**Computed density and effective electron mass for a set of crystals that contain sulfur**

For 11 crystals that contain sulfur, the density and effective electron mass were calculated with r2SCAN in VASP, and the table gathers the results. One column stands apart: the mean atomic mass follows from the composition, not from the calculations.

```
crystal,structure,mean atomic mass (u),density (g/cm³),electron mass (mₑ)
Rb2Pt3S4,Fmmm,98.27,6.4,0.87
Ba2Ca2BiPS,I4mm,89.55,4.4,0.26
TaCu3Se3S,R3m,80.07,6.0,1.10
ZnAu2SiS4,I-42m,76.96,6.3,0.15
MgCd2HgS4,P3m1,72.24,4.8,0.15
La2SO2,P-3m1,68.38,5.7,0.97
CdCu2GeS4,P1,55.05,4.6,0.14
ScAgS2,I-42d,54.24,3.7,0.92
Sn2SO5,C2/m,43.68,5.0,0.66
Sr2SO5,C2/m,35.91,3.9,0.53
BeS,P4_2/mnm,20.54,2.3,0.46
```

The largest effective electron mass in the table belongs to TaCu3Se3S, at 1.10 mₑ, and the smallest effective electron mass to CdCu2GeS4, at 0.14 mₑ. There is no obvious trend linking density to effective electron mass among these crystals.

Calculations of this kind do not show whether all of these crystals can be made. Some of them exist only on paper.